### On the ionisation energy and minimum direct gap of sheets that contain yttrium

Calculations with HSE06@PBE in GPAW gave the ionisation energy and minimum direct gap of 6 sheets that contain yttrium, which are collected in the table below. Before these calculations, the structures had been relaxed using PBE+D3(BJ).

| crystal | form | ionisation energy (eV) | minimum direct gap (eV) |
|---|---|---|---|
| YBiI6 | single layer | 7.07 | 4.0 |
| YIO | 2 layers | 6.85 | 4.9 |
| LaYI2O2 | single layer | 6.93 | 5.0 |
| YBr3 | 2 layers | 8.23 | 5.2 |
| LuYCl6 | 2 layers | 9.26 | 6.5 |
| YCl3 | single layer | 9.36 | 6.6 |

The ionisation energy ranged from 6.85 eV for YIO to 9.36 eV for YCl3. Crystals with a higher ionisation energy tended to have a larger minimum direct gap as well. One exception was YBiI6, whose ionisation energy of 7.07 eV was higher than the 6.85 eV of YIO, while its minimum direct gap, 4.0 eV, was smaller than that of YIO, 4.9 eV. Splitting the table gave a mean ionisation energy of 6.95 eV for the 3 crystals that contain iodine and of 8.95 eV for the others.